Using PBE within VASP, we calculated the density of states near the Fermi level, maximum shift of a host atom and outward shift of the neighbours of 10 boron vacancies. The results are collected in the table.

<table>
<tr><th>crystal</th><th>crystal structure</th><th>defect</th><th>DOS within 0.4 eV of the Fermi level (states/eV per atom)</th><th>max. shift of a host atom (Å)</th><th>mean outward shift of neighbours (Å)</th></tr>
<tr><td>Zn3BN3</td><td>P4/mmm</td><td>B vacancy, cell of 27 atoms</td><td>0.3</td><td>0.360</td><td>0.360</td></tr>
<tr><td>LiGeB4</td><td>Pmmm</td><td>B vacancy (site 2 of 2), cell of 23 atoms</td><td>0.2</td><td>0.264</td><td>0.242</td></tr>
<tr><td>MgHgB4C4</td><td>P2/m</td><td>B vacancy (site 2 of 2), cell of 39 atoms</td><td>0.2</td><td>1.621</td><td>0.178</td></tr>
<tr><td>Be2B</td><td>antifluorite</td><td>B vacancy, cell of 47 atoms</td><td>0.2</td><td>0.129</td><td>0.129</td></tr>
<tr><td>TaAlB4</td><td>Pmmm</td><td>B vacancy (site 1 of 2), cell of 23 atoms</td><td>0.1</td><td>0.133</td><td>0.052</td></tr>
<tr><td>TaB2</td><td>P6/mmm</td><td>B vacancy, +0.75% biaxial strain in the (0001) plane, cell of 23 atoms</td><td>0.3</td><td>0.031</td><td>−0.012</td></tr>
<tr><td>NiB</td><td>Cmcm</td><td>B vacancy, cell of 23 atoms</td><td>0.4</td><td>0.103</td><td>−0.014</td></tr>
<tr><td>VB2</td><td>P6/mmm</td><td>B vacancy, cell of 23 atoms</td><td>0.4</td><td>0.040</td><td>−0.040</td></tr>
<tr><td>YB6</td><td>Pm-3m</td><td>B vacancy, cell of 27 atoms</td><td>0.2</td><td>0.121</td><td>−0.062</td></tr>
<tr><td>MoB2</td><td>P6_3/mmc</td><td>B vacancy (site 3 of 3), cell of 47 atoms</td><td>0.3</td><td>0.067</td><td>−0.067</td></tr>
</table>

Of all entries, the B vacancy in MgHgB4C4 shows the largest maximum shift of a host atom, 1.621 Å, whereas the maximum shift of a host atom of the B vacancy in TaB2, 0.031 Å, is the smallest. A larger outward shift of the neighbours is, for the most part, accompanied by a larger maximum shift of a host atom. This tendency is not without exceptions. Although the B vacancy in TaB2 has the larger outward shift of the neighbours (−0.012 Å against −0.062 Å for the B vacancy in YB6), its maximum shift of a host atom of 0.031 Å is smaller than that of the B vacancy in YB6, 0.121 Å.